**Bulk modulus and band gap across crystals that contain lead**

For 6 crystals that contain lead, I ran PBEsol calculations in the unnamed plane-wave code and collected the bulk modulus and band gap in the table below. The mean atomic mass follows from the formula alone and was not computed.

```
crystal,structure,mean atomic mass (u),bulk modulus (GPa),band gap (eV)
AuPb2,I4/mcm,203.79,68,0.00
Au2Pb,Fd-3m,200.38,105,0.07
PbSnS2,R-3m,97.51,60,0.24
PbSnS2,Cc,97.51,42,0.76
PbTiO3,cubic perovskite,60.61,190,1.57
CsPbF3,cubic perovskite,79.42,44,2.62
```

AuPb2 sits at the low end with a band gap of 0.00 eV, and CsPbF3 at the high end with 2.62 eV. There is a tendency for the band gap to be smaller where the mean atomic mass is higher. An exception to this is CsPbF3 compared with PbTiO3. Its mean atomic mass is higher (79.42 u against 60.61 u), and still its band gap (2.62 eV) is larger than that of PbTiO3 (1.57 eV).